Elastic constant C33 and Poisson's ratio in a set of crystals of three elements

The table lists the elastic constant C33 and Poisson's ratio of 12 crystals of three elements, calculated with PBEsol in VASP.

```
crystal            C33 (GPa)  Poisson's ratio
NaS3N (R-3c)              13           0.3109
LaYSe3 (P3m1)             54           0.3821
SrFe2As2 (I4/mmm)         77           0.2576
Sn2SeS (R-3m)             83           0.2660
Ga4SbAs3 (P6_3mc)        139           0.2490
AlGaS3 (R32)             171           0.3061
GaInN2 (P-4m2)           220           0.2981
Ga4SbN3 (P6_3mc)         247           0.3130
NiCu2Ag (P-3m1)          267           0.3443
VAlC2 (R3m)              279           0.3366
Ta2PtW (P4/mmm)          336           0.3535
B5As2P3 (R3m)            386           0.1438
```

Among these crystals, the Poisson's ratio is highest for LaYSe3 (0.3821) and lowest for B5As2P3 (0.1438). The Poisson's ratio does not follow the elastic constant C33 in any clear way for these crystals. On average, the Poisson's ratio is 0.2168 for the 3 crystals that contain arsenic and 0.3234 for the rest.